For 13 point defects in crystals that contain fluorine, the maximum gap near the Fermi level and maximum atomic spin moment were calculated with PBE using VASP, and the results are given in the table. The geometries used here had been obtained beforehand by relaxation with PBEsol.

<table>
<tr><th>crystal</th><th>crystal structure</th><th>defect</th><th>max. gap near the Fermi level (eV)</th><th>max. spin moment of an atom (μB)</th></tr>
<tr><td>LaOF</td><td>P4/nmm</td><td>La interstitial, cell of 25 atoms</td><td>3.128</td><td>0.5</td></tr>
<tr><td>BaClF</td><td>P4/nmm</td><td>Ba vacancy, cell of 23 atoms</td><td>5.997</td><td>0.2</td></tr>
<tr><td>ZrPbS2F2</td><td>–</td><td>Zr-on-Pb antisite, sheet, cell of 24 atoms</td><td>1.512</td><td>0.8</td></tr>
<tr><td>K2PtF6</td><td>P-3m1</td><td>H interstitial, cell of 28 atoms</td><td>1.035</td><td>0.7</td></tr>
<tr><td>PbBrF</td><td>P4/nmm</td><td>S-doped, cell of 24 atoms</td><td>2.056</td><td>0.5</td></tr>
<tr><td>KMnF3</td><td>cubic perovskite</td><td>Cu-doped, cell of 40 atoms</td><td>1.981</td><td>4.5</td></tr>
<tr><td>CsBrF4</td><td>Immm</td><td>Cs vacancy, cell of 23 atoms</td><td>3.469</td><td>0.1</td></tr>
<tr><td>SrCaF4</td><td>R-3m</td><td>In-doped, −1.5% biaxial strain in the (0001) plane, cell of 24 atoms</td><td>3.879</td><td>0.5</td></tr>
<tr><td>Tl2SiF6</td><td>Fm-3m</td><td>Tl vacancy, cell of 35 atoms</td><td>4.729</td><td>0.4</td></tr>
<tr><td>AlF3</td><td>Cmcm</td><td>Al vacancy (site 2 of 2), cell of 23 atoms</td><td>6.630</td><td>0.4</td></tr>
<tr><td>RbBF4</td><td>Cmcm</td><td>F vacancy (site 2 of 2), cell of 35 atoms</td><td>5.110</td><td>0.3</td></tr>
<tr><td>Ba2BrClF2</td><td>P4mm</td><td>Se-doped, cell of 24 atoms</td><td>3.566</td><td>0.5</td></tr>
<tr><td>AlTlF4</td><td>I4/mcm</td><td>O-doped, cell of 24 atoms</td><td>3.163</td><td>0.4</td></tr>
</table>

Crystals with a larger maximum atomic spin moment tend to have a smaller maximum gap near the Fermi level. Counter to the trend, the Al vacancy in AlF3 shows a maximum gap near the Fermi level of 6.630 eV, which is larger than the 3.469 eV found for the Cs vacancy in CsBrF4, even though the Al vacancy in AlF3 has the larger maximum atomic spin moment (0.4 μB against 0.1 μB). In the comparison of In-doped SrCaF4 with O-doped AlTlF4, a similar deviation is observed. The larger maximum atomic spin moment is found for In-doped SrCaF4, with 0.5 μB against 0.4 μB, while the maximum gap near the Fermi level of In-doped SrCaF4, 3.879 eV, is larger than the 3.163 eV calculated for O-doped AlTlF4.